For 7 crystals that contain antimony, the table reports maximum zone-centre phonon frequency without LO shift and shear modulus. All entries come from LDA calculations run in GPAW.

| crystal | max. phonon at Γ, no LO shift (cm⁻¹) | shear modulus (GPa) |
|---|---|---|
| SbAsO4 (I4_1/a) | 773.98 | 17.3 |
| InSb (zinc blende) | 178.33 | 22.1 |
| Al3GaSbAs3 (Cm) | 360.02 | 38.7 |
| AlGa2SbP2 (I-4m2) | 417.69 | 42.6 |
| TiRhSb (half-Heusler) | 238.91 | 61.6 |
| Ba2TaSbO6 (Fm-3m) | 801.41 | 63.1 |
| TaFeSb (half-Heusler) | 284.44 | 101.1 |

No clear relation between maximum zone-centre phonon frequency without LO shift and shear modulus appears in this table. Ba2TaSbO6 has the highest maximum zone-centre phonon frequency without LO shift in the table, at 801.41 cm⁻¹, and InSb the lowest, at 178.33 cm⁻¹.